Below are 17 crystals that contain germanium with their minimum direct gaps. The values come from SCAN calculations run in GPAW. Before these calculations, the structures had been relaxed with rev-vdW-DF2. The mean atomic mass is taken from the formula of each crystal. It is not a result of the calculations.

| crystal | mean atomic mass (u) | minimum direct gap (eV) |
|---|---|---|
| Ga2Ge2O5 (P-3m1) | 40.52 | 1.214 |
| GeS (Pnma) | 52.34 | 1.307 |
| ScGe2SbS5 (P3m1) | 52.48 | 0.925 |
| Ge2SeS (P2_1/m) | 64.07 | 1.227 |
| Ge2SeS (Pmc2_1) | 64.07 | 1.242 |
| GeSe (wurtzite) | 75.80 | 1.311 |
| Ge4TeSe2S (Pm) | 76.02 | 0.729 |
| GeSnSe2 (Pmc2_1) | 87.32 | 1.136 |
| GeSnSe2 (P2_1/m) | 87.32 | 0.954 |
| GeSnSe2 (Pmn2_1) | 87.32 | 0.939 |
| Sc2Ge2Te5 (P-3m1) | 97.02 | 0.727 |
| ScGe2SbTe5 (P3m1) | 105.55 | 0.361 |
| Y2Ge2Te5 (P-3m1) | 106.79 | 0.953 |
| YGe2SbTe5 (P3m1) | 110.44 | 0.504 |
| Ge2BiSbTe5 (P3m1) | 123.78 | 0.326 |
| GeBiSb3Te7 (P3m1) | 128.34 | 0.175 |
| GeBi4Te7 (P-3m1) | 150.15 | 0.393 |

Crystals with a larger minimum direct gap tend to have a lower mean atomic mass. Compare GeSe with Ga2Ge2O5. With 1.311 eV against 1.214 eV, GeSe has the larger minimum direct gap. Its mean atomic mass, however, is higher, at 75.80 u against 40.52 u. The mean minimum direct gap is 0.298 eV for the 3 crystals that contain bismuth and 0.966 eV for all others.